Results for crystals of three elements: Poisson's ratio and Debye temperature

The table that follows gives calculated values of Poisson's ratio and Debye temperature for 8 crystals of three elements. All calculations were run in the unnamed code with r2SCAN+D3(BJ).

```
crystal	Poisson's ratio	elastic Debye temperature (K)
Sc2AlN3 (Immm)	0.20	951.96
Sc4CN3 (Pm-3m)	0.21	859.20
Na6CdBr8 (Fm-3m)	0.25	205.76
Ta2AsP (Pc)	0.25	419.29
MgGeO3 (R-3)	0.26	732.01
GaInN2 (R-3m)	0.28	555.12
AgInTe2 (I-42d)	0.36	159.28
PdTeSe (P3m1)	0.36	190.98
```

Within this set, Sc2AlN3 shows the highest Debye temperature and AgInTe2 the lowest. Crystals with a higher Poisson's ratio tend to have a lower Debye temperature. Counter to this trend, the Poisson's ratio of GaInN2 (0.28) is higher than that of Na6CdBr8 (0.25), and yet the Debye temperature of GaInN2 (555.12 K) is higher than that of Na6CdBr8 (205.76 K).